### Table of gap between filled and empty levels, distance to the site's neighbours and substitution energy for point defects in crystals that contain oxygen

Calculations with r2SCAN+D3(BJ) in the unnamed plane-wave code gave the gap between filled and empty levels, distance to the site's neighbours and substitution energy of 6 point defects in crystals that contain oxygen, which the table reports.

| crystal | crystal structure | defect | gap between filled and empty levels (eV) | mean distance to neighbours (Å) | substitution energy (eV) |
|---|---|---|---|---|---|
| Ba3Nb2O8 | R-3m | Ta-doped, cell of 26 atoms | 5.3 | 1.8478 | -0.465 |
| Mg4CdO5 | I4/m | Cu-doped, cell of 40 atoms | 1.1 | 2.1441 | 0.793 |
| Cd2SiGeO6 | R3 | Sb-doped, cell of 40 atoms | 0.0 | 2.0039 | 5.220 |
| Ta2O5 | Cmmm | Ir-doped, cell of 28 atoms | 0.5 | 1.9495 | 9.140 |
| HfNb3O6 | R-3 | Se-doped, cell of 40 atoms | 1.1 | 2.5456 | 4.654 |
| LiNbO3 | R3c | Br-doped, cell of 40 atoms | 0.0 | 2.5137 | 5.020 |

The gap between filled and empty levels and the substitution energy tend to move in opposite directions: where the gap between filled and empty levels is larger, the substitution energy is mostly lower. Ir-doped Ta2O5 and Br-doped LiNbO3 depart from this tendency. The gap between filled and empty levels of Ir-doped Ta2O5 is larger (0.5 eV against 0.0 eV), but its substitution energy is higher (9.140 eV against 5.020 eV). The substitution energy is highest for Ir-doped Ta2O5, at 9.140 eV, and lowest for Ta-doped Ba3Nb2O8, at -0.465 eV.

The defects are neutral, and their energies are for atoms exchanged with the pure elements.